The 9 films with (100) faces below are listed with their mean nearest-neighbour distance and surface energy, computed by PBE in VASP 6.6.1.

```
crystal        crystal structure    film  mean nearest-neighbour distance (Å)  surface energy (J/m²)
ZrSiS(100)                P4/nmm  12.4 Å                                 2.58                    1.6
MgSnO2(100)               P4/nmm   9.3 Å                                 2.06                    0.6
NbW2Mo2(100)                C2/m   6.5 Å                                 2.64                    3.4
NbWO4(100)                  Cmmm   3.5 Å                                 1.96                    1.3
MgTa2O6(100)            P4_2/mnm   7.2 Å                                 1.93                    1.0
Ni5Ag2(100)                 C2/m  15.3 Å                                 2.47                    1.6
Ni3Pd(100)                  Pmmn   4.2 Å                                 2.47                    1.6
Pb5Se2S3(100)               Imm2   4.3 Å                                 2.76                    0.2
Al5As2N3(100)              I-4m2   5.3 Å                                 2.04                    1.0
```

Pb5Se2S3(100) has the largest mean nearest-neighbour distance in the table, 2.76 Å. The smallest is that of MgTa2O6(100), 1.93 Å. Sorting by mean nearest-neighbour distance does not bring the values of surface energy into any recognizable order.